Calculated here with PET-OMat-S in UPET 0.3.1: formation energy and bulk modulus of 11 crystals of space group Pmmm, one row per crystal.

| crystal | formation energy (eV/atom) | bulk modulus (GPa) |
|---|---|---|
| SrCaAsCl | -1.654 | 35.8 |
| Li2Al3Ga | 0.108 | 44.8 |
| Ti3NbSi2Ge2 | -0.433 | 127.1 |
| CoCuAgPt | 0.152 | 143.9 |
| AlCuAgPt | -0.366 | 145.6 |
| CoCuPdPt | -0.014 | 161.3 |
| MnFe2Ni5Pd4 | -0.102 | 166.4 |
| Fe2Co3Ni2Pt | -0.089 | 180.0 |
| CoNiPt2 | -0.101 | 189.5 |
| TiTaPtRu | -0.579 | 217.0 |
| PtRu5 | 0.064 | 284.1 |

Range of bulk modulus: from 35.8 GPa for SrCaAsCl up to 284.1 GPa for PtRu5. No clear relation between bulk modulus and formation energy shows up in this table. Those that contain platinum, 7 in number, average a bulk modulus of 188.8 GPa. For the other crystals the mean is 93.5 GPa.